The table lists the volume per atom, band gap and effective hole mass of 16 crystals of space group Pmn2_1 that contain sulfur, calculated with PBEsol in VASP.

```
crystal    volume per atom (Å³)  band gap (eV)  hole mass (mₑ)
CuAgSb2S4                  21.2           0.85           1.817
GaCd2AgS4                  22.8           1.02           0.371
AlGaS3                     22.3           1.44           1.130
ZnHgS2                     22.1           0.46           0.187
MgCd2S3                    24.0           1.47           0.608
ZnAg2SiS4                  20.1           1.34           1.081
MgZn2S3                    20.3           2.34           0.484
Ba2CdHgS4                  26.6           1.38           0.692
AlInS2                     21.6           1.66           0.484
La2SeSO                    23.3           1.84           0.978
Zn2GaAgS4                  20.1           1.59           0.438
InCd2AgS4                  24.3           0.70           0.282
FeSeS                      14.4           0.52           0.745
AlCd2AgS4                  22.7           1.40           0.544
Sb2SeSI2                   32.8           1.16           0.741
Li2CdSnS4                  22.4           1.95           0.744
```

The extremes of the band gap were 2.34 eV for MgZn2S3 and 0.46 eV for ZnHgS2. The effective hole mass and the band gap did not follow each other in any evident way.

The crystals Sb2SeSI2 and Li2CdSnS4 had nearly the same effective hole mass (0.741 mₑ and 0.744 mₑ) but clearly different values of band gap (1.16 eV and 1.95 eV). The band gap decreased monotonically down the group in the series AlCd2AgS4 1.40 eV, GaCd2AgS4 1.02 eV, InCd2AgS4 0.70 eV.